Using rSCAN in VASP, we calculated the minimum direct gaps of 15 crystals that contain hafnium, and the results are collected in the table below. Each structure had first been relaxed with PBE, a separate method from that used for the calculations themselves. The mean atomic mass needs no calculation of this kind, as it follows from the formula alone.

<table>
<tr><th>crystal</th><th>structure</th><th>mean atomic mass (u)</th><th>minimum direct gap (eV)</th></tr>
<tr><td>HfC</td><td>P6_3mc</td><td>95.3</td><td>1.151</td></tr>
<tr><td>Hf3N2O3</td><td>Cmcm</td><td>76.4</td><td>3.888</td></tr>
<tr><td>Ba4Hf5PbO15</td><td>P4/mmm</td><td>75.6</td><td>3.881</td></tr>
<tr><td>HfO2</td><td>Pbca</td><td>70.2</td><td>4.445</td></tr>
<tr><td>ZrHf2SnO8</td><td>Cmmm</td><td>57.9</td><td>3.211</td></tr>
<tr><td>HfSiC2</td><td>P3m1</td><td>57.6</td><td>1.534</td></tr>
<tr><td>ZrHfO4</td><td>Pc</td><td>55.6</td><td>4.717</td></tr>
<tr><td>CaHfO3</td><td>cubic perovskite</td><td>53.3</td><td>4.619</td></tr>
<tr><td>NaScHf2O6</td><td>I-42m</td><td>52.1</td><td>3.560</td></tr>
<tr><td>BaHfAl2O6</td><td>P4/mmm</td><td>46.6</td><td>2.895</td></tr>
<tr><td>Sr3HfTi2O9</td><td>P4/mmm</td><td>45.4</td><td>2.471</td></tr>
<tr><td>HfSiO4</td><td>P6_3mc</td><td>45.1</td><td>5.332</td></tr>
<tr><td>HfSi2SnO8</td><td>I-4m2</td><td>40.1</td><td>3.172</td></tr>
<tr><td>HfTi2GeO8</td><td>Cm</td><td>39.6</td><td>2.920</td></tr>
<tr><td>ZrHfSi2O8</td><td>P1</td><td>37.8</td><td>5.338</td></tr>
</table>

The minimum direct gap spans the range from 1.151 eV for HfC to 5.338 eV for ZrHfSi2O8. In this table, the mean atomic mass does not rise or fall in any consistent way with the minimum direct gap.

Whether all of these crystals can be made is a question that calculations of this sort leave open. Some have never existed outside a computer.